For 6 crystals of space group R-3m that contain germanium, the minimum direct gaps were calculated with LAK using VASP 6.6.1. The results are collected in the following table. The geometries were taken from an earlier relaxation carried out with PBE. Mean atomic masses are included for reference. They follow from the formula and are not outputs of the calculations.

| crystal | minimum direct gap (eV) | mean atomic mass (u) |
|---|---|---|
| SiGe | 1.502 | 50.4 |
| Si3Ge | 1.748 | 39.2 |
| SiGe3 | 0.971 | 61.5 |
| Si3Ge3N8 | 2.619 | 29.6 |
| SiGeO4 | 4.746 | 27.5 |
| Ge2SeS | 0.224 | 64.1 |

No crystal in the table exceeds the minimum direct gap of SiGeO4, which is 4.746 eV, and none falls below that of Ge2SeS, which is 0.224 eV. Ordering the table by minimum direct gap yields the sequence obtained by mean atomic mass, read backwards, with no crystal out of place.